Crystals that contain carbon: minimum optical phonon frequency, elastic constant C44 and Poisson's ratio

This table covers 15 crystals that contain carbon. Their minimum optical phonon frequency, elastic constant C44 and Poisson's ratio were calculated with PBEsol using the unnamed plane-wave code.

```
crystal            min. optical phonon at Γ (cm⁻¹)  C44 (GPa)  Poisson's ratio
Zr2BC (P-3m1)                               217.67        178           0.2615
NbRuCN (R3m)                                187.26         23           0.3741
ZrTi2WC4 (I-4m2)                            178.65        181           0.2133
HfNbC (R3m)                                 159.42         22           0.3729
Zr4CN3 (I4/mmm)                             158.72        142           0.2304
AlGaCO (P3m1)                               154.43         69           0.3014
HfAlCN (R3m)                                154.36         80           0.2939
HfTaC (R3m)                                 134.10         24           0.3694
ZrNb2CN2 (P3m1)                             131.98        221           0.2625
VMoC2 (R3m)                                 120.34         51           0.4059
TiV3Al2C2 (P3m1)                            107.42        147           0.1932
TiAlMoC (P6_3mc)                             88.17        141           0.2054
V2SnC (P6_3/mmc)                             76.02         99           0.2647
TiTa3Al2C2 (P3m1)                            68.50        151           0.2239
Ti2RuC (P6_3/mmc)                            52.70         37           0.3441
```

A higher Poisson's ratio goes, on the whole, with a lower elastic constant C44. Compared with TiAlMoC, ZrNb2CN2 has a higher Poisson's ratio, 0.2625 against 0.2054. Even so, its elastic constant C44 of 221 GPa is higher than that of TiAlMoC, 141 GPa.